Point defects in crystals that contain oxygen: computed maximum gap near the Fermi level and maximum atomic spin moment

The table below gives the maximum gap near the Fermi level and maximum atomic spin moment of 17 point defects in crystals that contain oxygen, all calculated with AM05 in VASP. The structures used here were relaxed beforehand with PBE.

| crystal | crystal structure | defect | max. gap near the Fermi level (eV) | max. spin moment of an atom (μB) |
|---|---|---|---|---|
| MgGeO3 | R-3 | Ag-doped, cell of 40 atoms | 2.13 | 0.41 |
| ScBO3 | R-3c | 16.7% N | 2.43 | 0.53 |
| Zr3GeO8 | I-42m | Zr vacancy (8-fold site), cell of 23 atoms | 3.85 | 0.48 |
| ScInO3 | R32 | Sc vacancy, cell of 39 atoms | 2.70 | 0.38 |
| ZnO | wurtzite | N-doped, cell of 36 atoms | 0.58 | 0.26 |
| TiO2 | P4_2/mnm | Ag-doped, cell of 48 atoms | 1.10 | 0.30 |
| Mg2TiGeO6 | R3 | F interstitial, cell of 41 atoms | 2.99 | 0.17 |
| BaTiO3 | R3m | Ba vacancy, cell of 34 atoms | 2.48 | 0.12 |
| ZrO2 | Ccce | 25% N, −3.6% biaxial strain in the (110) plane | 2.02 | 0.44 |
| Mg2GeSnO6 | R3 | Al-doped, cell of 40 atoms | 3.14 | 0.11 |
| WMoO6 | P4mm | O vacancy (next to 1 W), cell of 31 atoms | 0.29 | 0.01 |
| Na5Ag3O4 | I4/mmm | Na vacancy (10-fold site), cell of 23 atoms | 0.55 | 0.21 |
| Hf2SiGeO8 | I-4 | In-doped, cell of 24 atoms | 3.60 | 0.08 |
| HfGeO4 | Cmmm | 12.5% N | 0.27 | 0.50 |
| Zr3HfO8 | P-42m | Nb-doped, cell of 24 atoms | 3.23 | 0.73 |
| MgTiB2O6 | R-3 | In-doped, cell of 40 atoms | 2.67 | 0.27 |
| BeSO4 | I-4 | Be vacancy, cell of 29 atoms | 6.30 | 0.28 |

Of the crystals in the table, Nb-doped Zr3HfO8 has the largest maximum atomic spin moment, 0.73 μB, and the O vacancy in WMoO6 the smallest maximum atomic spin moment, 0.01 μB. I see no clear link between the maximum atomic spin moment and the maximum gap near the Fermi level here. Split the table by whether the crystals contain zirconium: the 3 that do average 0.55 μB in maximum atomic spin moment, the others 0.26 μB.